### Calculated electron affinity, surface energy and ionisation energy for films with (11-20) faces

This log entry collects the electron affinity, surface energy and ionisation energy of 10 films with (11-20) faces, calculated at the PBE level in GPAW 26.7.0.

```
crystal          crystal structure    film  electron affinity (eV)  surface energy (J/m²)  ionisation energy (eV)
Ga3As2P(11-20)                P3m1   7.9 Å                   3.942                    0.6                    5.11
MgZnO2(11-20)                 R-3m   9.1 Å                   3.789                    1.7                    4.88
SiC(11-20)                   P-6m2  10.8 Å                   4.373                    1.7                    5.06
K4ZnP2(11-20)                 R-3m  11.3 Å                   2.151                    0.3                    2.71
Cs2O(11-20)                   R-3m  10.6 Å                   1.567                    0.2                    2.11
CaHCl(11-20)              P6_3/mmc   7.7 Å                   1.718                    0.5                    5.05
Al2CS(11-20)                   R3m   5.2 Å                   4.339                    1.3                    4.41
LaYO3(11-20)                  P3m1   7.6 Å                   1.356                    1.0                    4.19
AlB2AsP2(11-20)               P3m1   8.7 Å                   4.607                    0.8                    5.13
InAlSb2(11-20)                 R3m   9.1 Å                   3.884                    0.4                    4.76
```

The largest electron affinity in the table belongs to AlB2AsP2(11-20) (4.607 eV), the smallest electron affinity to LaYO3(11-20) (1.356 eV). There is a general tendency for a larger electron affinity to come with a higher ionisation energy. Not every pair follows the tendency. The electron affinity of Al2CS(11-20) is larger than that of CaHCl(11-20) (4.339 eV versus 1.718 eV), while its ionisation energy of 4.41 eV is lower than the 5.05 eV of CaHCl(11-20). The 3 crystals that contain aluminium have a mean electron affinity of 4.277 eV, against 2.699 eV for the rest.